For 11 point defects in crystals that contain tungsten, the distance to the site's neighbours and change in volume per atom were calculated with SevenNet-0+D3(BJ), using SevenNet, and are collected in the table that follows.

```
crystal    crystal structure                      defect  mean distance to neighbours (Å)  change in volume (%)
WMoTe2SeS                 Cm  Sn-doped, cell of 24 atoms                             2.83                   2.0
WMoTe2S2                P3m1  Bi-doped, cell of 36 atoms                             2.78                   0.4
BaSrNiWO6              F-43m  La-doped, cell of 40 atoms                             2.76                  -0.9
WMoSeS3                 P3m1   I-doped, cell of 24 atoms                             2.76                   2.0
W2Se3S                 P-6m2  Te-doped, cell of 36 atoms                             2.72                   1.1
WSeS                    C2/m  Sb-doped, cell of 24 atoms                             2.71                   1.4
WMoSi4                    P2   V-doped, cell of 36 atoms                             2.56                  -0.5
WMoTeS3                 P3m1                    16.7% As                             2.56                  -0.8
W4TeS7                  P3m1  Cl-doped, cell of 36 atoms                             2.53                   1.0
WMoS4                  P-6m2  Re-doped, cell of 24 atoms                             2.40                   1.1
WMo3S8                 P-6m2                    8.33% Re                             2.40                   0.6
```

In this table, the change in volume per atom and the distance to the site's neighbours show no clear relation to each other.